Using SevenNet-0 as implemented in SevenNet, the substitution energy and distance to the site's neighbours were calculated for 15 point defects in crystals that contain oxygen. The results are shown below.

| crystal | crystal structure | defect | substitution energy (eV) | mean distance to neighbours (Å) |
|---|---|---|---|---|
| MgCuO2 | P2_1/m | Ga-doped, cell of 32 atoms | -2.590 | 1.96 |
| Ba2YRuO6 | Fm-3m | Hf-doped, cell of 40 atoms | -1.223 | 2.11 |
| K2TaNbO6 | Pmm2 | Hf-doped, cell of 40 atoms | -0.261 | 2.10 |
| Hf3Ti3N4O6 | Amm2 | F-doped, cell of 48 atoms | -0.232 | 2.21 |
| MgZn3Cd2O6 | Cm | Sn-doped, cell of 36 atoms | 0.016 | 2.14 |
| Nb4O5 | P4_2/nmc | F-doped, cell of 36 atoms | 0.049 | 2.36 |
| Ba2SnO4 | Pbam | Ga-doped, cell of 28 atoms | 0.177 | 2.37 |
| Ga2O3 | C2/m | F-doped, cell of 30 atoms | 0.469 | 2.10 |
| AlAgO2 | R-3m | Ga-doped, cell of 28 atoms | 2.913 | 2.01 |
| Ca3PbO | Pm-3m | N-doped, cell of 35 atoms | 3.611 | 2.43 |
| Na2SO4 | Fddd | N-doped, cell of 28 atoms | 4.642 | 1.57 |
| Ba2ZrSnO6 | P4/mmm | N-doped, cell of 40 atoms | 4.977 | 2.10 |
| LaYGeO5 | Pc | As-doped, cell of 32 atoms | 5.095 | 2.26 |
| Ba2TiNbO6 | P4/mmm | P-doped, cell of 30 atoms | 5.549 | 2.27 |
| Ti2SnO6 | C2 | Sb-doped, cell of 36 atoms | 5.633 | 1.91 |

The largest distance to the site's neighbours in the table is that of N-doped Ca3PbO, at 2.43 Å. At the other end stands N-doped Na2SO4, with 1.57 Å. In this table, the substitution energy and the distance to the site's neighbours show no clear relation. The defects are neutral, and their energies are for atoms exchanged with the pure elements.